Here are density of states near the Fermi level and outward shift of the neighbours for 13 point defects in crystals that contain niobium. All values come from PBEsol calculations run in the unnamed plane-wave code.

```
crystal     crystal structure                                                              defect  DOS within 0.4 eV of the Fermi level (states/eV per atom)  mean outward shift of neighbours (Å)
Ta5NbN6                    Pm                   Nb-on-Ta antisite (site 5 of 5), cell of 24 atoms                                                      0.116                                  0.01
NbW2Si6                  C222                                  W-on-Nb antisite, cell of 36 atoms                                                      0.213                                 -0.01
Ta2NbAl12W               Pmmm                          Al vacancy (site 6 of 6), cell of 31 atoms                                                      0.254                                 -0.06
TiNbSi4                  Amm2                                        Ti vacancy, cell of 29 atoms                                                      0.315                                 -0.10
Nb8As3P5                   Cm                    P-on-Nb antisite (site 7 of 8), cell of 32 atoms                                                      0.367                                  0.00
TiNbGe4                  F222                                        Nb vacancy, cell of 35 atoms                                                      0.382                                 -0.07
MgNbPt2                P4/mmm                                        Nb vacancy, cell of 31 atoms                                                      0.486                                 -0.04
Nb2CN                    Pmm2                                   C-on-N antisite, cell of 32 atoms                                                      0.541                                  0.00
Nb3Mo13                 Pm-3m                                        Nb vacancy, cell of 31 atoms                                                      0.657                                 -0.04
NbVC2                   P-6m2                                  Nb-on-V antisite, cell of 36 atoms                                                      0.788                                  0.07
Nb2Co9W                   R3m                          Co vacancy (site 3 of 3), cell of 35 atoms                                                      1.004                                 -0.02
Hf3NbCo8                  R3m  Co-on-Hf antisite (next to 12 Co, 3 Hf and 1 Nb), cell of 36 atoms                                                      1.347                                 -0.06
Ta6Nb                     R-3                                 Nb-on-Ta antisite, cell of 35 atoms                                                      1.348                                 -0.01
```

Of all crystals in the table, the Nb-on-V antisite in NbVC2 has the largest outward shift of the neighbours (0.07 Å) and the Ti vacancy in TiNbSi4 the smallest outward shift of the neighbours (-0.10 Å). In this table, outward shift of the neighbours and density of states near the Fermi level don't show any clear relation.